For 10 crystals of space group P1 that contain selenium, the table gives the band gaps as calculated with LDA in VASP 6.6.1. We take the structures from an earlier relaxation with PBEsol. The mean atomic mass is not a calculated result. It follows from the formula.

| crystal | mean atomic mass (u) | band gap (eV) |
|---|---|---|
| Ge2PbTe2Se | 114.4 | 0.54 |
| GaIn3Te3Se | 109.5 | 0.00 |
| Ga2In6Te6SeS | 106.6 | 0.00 |
| Ge2SnTe2Se | 99.7 | 0.28 |
| FeGe2Te2Se | 89.2 | 0.00 |
| Ge4Sn2TeSe5 | 87.5 | 0.21 |
| Si3GeAs4SeO | 55.2 | 0.36 |
| Si3GeP4SeO | 37.6 | 0.67 |
| Si3GeSeN4O | 30.8 | 3.46 |
| Li2H6SeSO10 | 14.5 | 3.96 |

For the 6 crystals that contain tellurium, the mean band gap is 0.17 eV. For all others it is 2.11 eV. As a rule, where the mean atomic mass is higher, the band gap is smaller. One departure is seen for Ge2PbTe2Se, whose mean atomic mass of 114.4 u is higher than the 89.2 u of FeGe2Te2Se, while its band gap of 0.54 eV is larger than the 0.00 eV of FeGe2Te2Se.